Work function and mean nearest-neighbour distance for a set of sheets that contain sulfur

This file holds work function and mean nearest-neighbour distance for 8 sheets that contain sulfur. The values come from LDA calculations run in SIESTA.

| crystal | form | work function (eV) | mean nearest-neighbour distance (Å) |
|---|---|---|---|
| FeS | single layer | 4.9 | 2.14 |
| NbCoS4 | single layer | 5.3 | 2.30 |
| NbCrS4 | single layer | 5.6 | 2.35 |
| VS2 | single layer | 5.7 | 2.32 |
| TiS2 | 3 layers | 5.9 | 2.39 |
| TaSeS | single layer | 6.0 | 2.49 |
| TaWS4 | single layer | 6.2 | 2.41 |
| NbS2 | parallel, S over S | 6.2 | 2.45 |

The largest mean nearest-neighbour distance belongs to TaSeS (2.49 Å). The smallest mean nearest-neighbour distance belongs to FeS (2.14 Å). In most cases, the work function is larger where the mean nearest-neighbour distance is larger. This is a tendency, not a rule. The trend does not hold for TaSeS and TaWS4. Mean nearest-neighbour distance: 2.49 Å for TaSeS, 2.41 Å for TaWS4. Work function: 6.0 eV for TaSeS, 6.2 eV for TaWS4. So TaSeS has the larger mean nearest-neighbour distance, but its work function is smaller.